Lattice parameter a and formation energy of crystals of space group P3m1 that contain nitrogen

I calculated the lattice parameter a and formation energy of 12 crystals of space group P3m1 that contain nitrogen with PBE+D3 in CP2K 2026.2, and the table below lists the results. The mean atomic mass is not a result of the calculations. It follows from the formula.

```
crystal      a (Å)  mean atomic mass (u)  formation energy (eV/atom)
AlBN2        2.850                  16.5                      -1.067
AlBPN        3.155                  20.7                      -0.834
GaAlN2       3.159                  31.2                      -1.004
GaBPN        3.194                  31.4                      -0.475
AlGaPN       3.539                  35.4                      -0.437
AlGaInN3     3.286                  42.3                      -0.559
GaIn2N3      3.449                  56.9                      -0.109
AlIn2AsN2    3.225                  59.9                      -0.268
Ga2InSbN2    3.214                  67.3                      -0.236
GaInAsN      3.792                  68.4                      -0.118
AlIn3As3N    4.075                  76.3                      -0.180
Al2In4Sb3N3  3.974                  76.7                       0.155
```

I see a tendency for the lattice parameter a to be larger where the mean atomic mass is higher. Ga2InSbN2 and AlGaPN do not fit the trend: mean atomic mass 67.3 u against 35.4 u, yet lattice parameter a 3.214 Å against 3.539 Å, so the lattice parameter a of Ga2InSbN2 is smaller. The lattice parameter a of AlIn3As3N, 4.075 Å, is the largest lattice parameter a here, while that of AlBN2, 2.850 Å, is the smallest lattice parameter a. I split the table: the 3 crystals that contain boron average 3.066 Å in lattice parameter a, the remaining ones 3.524 Å.